**Work function, maximum atomic spin moment and density of states near the Fermi level in films with (11-20) faces, calculated values**

Values of work function, maximum atomic spin moment and density of states near the Fermi level for 10 films with (11-20) faces. They were calculated in the unnamed code with r2SCAN. Relaxation of the structures was done earlier, with PBEsol.

| crystal | crystal structure | film | work function (eV) | max. spin moment of an atom (μB) | DOS within 0.2 eV of the Fermi level (states/eV per atom) |
|---|---|---|---|---|---|
| TaCo2Cu(11-20) | P3m1 | 5.3 Å | 4.385 | 1.95 | 0.7 |
| CoAg(11-20) | WC type | 8.0 Å | 4.158 | 2.00 | 0.7 |
| MnFeNiPt(11-20) | R3m | 8.0 Å | 4.296 | 4.07 | 0.7 |
| CoCu2Ag(11-20) | P3m1 | 6.5 Å | 4.383 | 1.99 | 0.5 |
| CoCuAg(11-20) | P3m1 | 4.0 Å | 4.297 | 2.08 | 0.5 |
| FeCo2(11-20) | P-6m2 | 4.9 Å | 4.367 | 3.09 | 0.9 |
| MnSb(11-20) | – | 8 Å, Mn at the surface | 4.415 | 3.78 | 0.4 |
| AlCo2(11-20) | P-3m1 | 5.9 Å | 4.885 | 2.10 | 0.7 |
| CoCu(11-20) | WC type | 4.9 Å | 4.439 | 2.05 | 0.5 |
| FeCo5(11-20) | P-6m2 | 7.4 Å | 4.371 | 3.06 | 0.7 |

For maximum atomic spin moment, the top value is 4.07 μB, for MnFeNiPt(11-20). The bottom value is 1.95 μB, for TaCo2Cu(11-20). Sorting by work function does not put the maximum atomic spin moment in any clear order. The 3 crystals that contain iron have a mean maximum atomic spin moment of 3.41 μB. The others have a mean maximum atomic spin moment of 2.28 μB.